Each row is one of 11 crystals that contain iron. The volume per atom and formation energy come from calculations with r2SCAN. The program was GPAW 26.7.0.

```
crystal             volume per atom (Å³)  formation energy (eV/atom)
FeCu2 (fluorite)                  14.319                       0.662
FePt (CsCl type)                  14.305                      -0.174
InFe5 (Cmmm)                      13.391                       0.096
GaFe (CsCl type)                  12.851                       0.103
Fe3Co2Pt (P-3m1)                  12.526                      -0.189
ZnFe5 (Cmmm)                      12.076                       0.010
BaCaFeH6 (F-43m)                  11.749                      -0.506
BaZrFe2O6 (P4/mmm)                11.518                      -2.160
FeCo (CsCl type)                  11.497                      -0.232
BaCdFeH6 (F-43m)                  10.966                      -0.143
Ca2FeH6 (Fm-3m)                    9.488                      -0.598
```

The largest volume per atom belongs to FeCu2, with 14.319 Å³. The smallest volume per atom belongs to Ca2FeH6, with 9.488 Å³. Here formation energy and volume per atom mostly rise together. A higher formation energy usually comes with a larger volume per atom. BaCdFeH6 is an exception. Its formation energy is higher than that of BaCaFeH6 (-0.143 eV/atom against -0.506 eV/atom). Yet its volume per atom is smaller: 10.966 Å³ against 11.749 Å³. 3 crystals in the table contain hydrogen. Their mean volume per atom is 10.734 Å³. The rest average 12.810 Å³.